Crystals that contain hafnium: shear modulus, transverse speed of sound, mean nearest-neighbour distance and longitudinal speed of sound

The table lists the shear modulus, transverse speed of sound, mean nearest-neighbour distance and longitudinal speed of sound of 10 crystals that contain hafnium. All values were calculated with PET-MAD-S 1.6 in UPET 0.3.1.

| crystal | structure | shear modulus (GPa) | transverse speed of sound (km/s) | mean nearest-neighbour distance (Å) | longitudinal speed of sound (km/s) |
|---|---|---|---|---|---|
| ZrHf3Nb2N6 | P3m1 | 112.57 | 3.2 | 2.23 | 5.89 |
| HfNbN2 | Pmm2 | 195.34 | 4.2 | 2.26 | 6.90 |
| HfTaC2 | P2/m | 154.69 | 3.4 | 2.25 | 5.71 |
| HfTiW2O8 | Pmmm | 93.34 | 3.3 | 1.98 | 6.48 |
| Zr3Hf2N5 | R-3m | 131.22 | 3.7 | 2.27 | 6.33 |
| ZrHfNb2N4 | Pmm2 | 177.82 | 4.3 | 2.23 | 7.09 |
| Hf3TaSiC | Aem2 | 104.38 | 2.8 | 2.52 | 4.78 |
| HfAl2 | P6/mmm | 70.64 | 3.1 | 2.71 | 5.37 |
| ZrHf4TiN4 | Pm | 98.89 | 3.0 | 2.24 | 5.28 |
| HfAgGe | I4/mmm | 55.88 | 2.2 | 2.71 | 4.28 |

The longitudinal speed of sound and the transverse speed of sound tend to rise together. Some crystals do not follow this. ZrHf3Nb2N6 has a higher longitudinal speed of sound than HfTaC2, at 5.89 km/s against 5.71 km/s. Yet its transverse speed of sound is lower, at 3.2 km/s against 3.4 km/s. Split the table into the 3 crystals that contain niobium and the rest. The mean transverse speed of sound is 3.9 km/s for the first group and 3.1 km/s for the second. The transverse speed of sound is highest for ZrHfNb2N4, with 4.3 km/s. It is lowest for HfAgGe, with 2.2 km/s.